Crystals that contain indium: longitudinal speed of sound, bulk modulus, density and mean nearest-neighbour distance

This table gives calculated longitudinal speed of sound, bulk modulus, density and mean nearest-neighbour distance for 15 crystals that contain indium. The calculations used PET-OMAD-S and were run in UPET.

| crystal | longitudinal speed of sound (km/s) | bulk modulus (GPa) | density (g/cm³) | mean nearest-neighbour distance (Å) |
|---|---|---|---|---|
| YSc2In3N6 (Imm2) | 6.9 | 177 | 6.8 | 2.26 |
| ScAl2InN4 (I-4) | 7.5 | 164 | 4.5 | 1.96 |
| AlGa4In3N8 (Pm) | 6.5 | 159 | 6.2 | 1.97 |
| AlIn4N5 (R3m) | 5.8 | 140 | 6.4 | 2.07 |
| InPd2As (Pmn2_1) | 4.2 | 123 | 9.6 | 2.59 |
| AlInPt (half-Heusler) | 4.0 | 113 | 9.6 | 2.67 |
| GaIn2AsN2 (Imm2) | 4.9 | 101 | 6.4 | 2.16 |
| InAuPdSb (P3m1) | 3.5 | 98 | 10.7 | 2.74 |
| AlInS3 (R32) | 5.8 | 89 | 4.1 | 2.45 |
| InBSbP (R3m) | 4.9 | 74 | 5.4 | 2.18 |
| InCdPS (R3m) | 4.4 | 60 | 4.8 | 2.52 |
| AlGaIn4Sb2P4 (Cm) | 4.5 | 59 | 4.9 | 2.47 |
| In2BSb2P (P3m1) | 4.1 | 59 | 5.6 | 2.42 |
| In3Ag3SnSb (Pm) | 3.0 | 58 | 8.3 | 2.82 |
| In4SbAs2P (Cm) | 3.9 | 52 | 5.5 | 2.62 |

Ordering the crystals by rising bulk modulus puts them roughly in order of rising longitudinal speed of sound too. InAuPdSb and AlGaIn4Sb2P4 are an exception. InAuPdSb has a higher bulk modulus than AlGaIn4Sb2P4 (98 GPa and 59 GPa), but a lower longitudinal speed of sound (3.5 km/s and 4.5 km/s). Averaged over the 5 crystals that contain nitrogen, the bulk modulus is 148 GPa. For the others it is 78 GPa.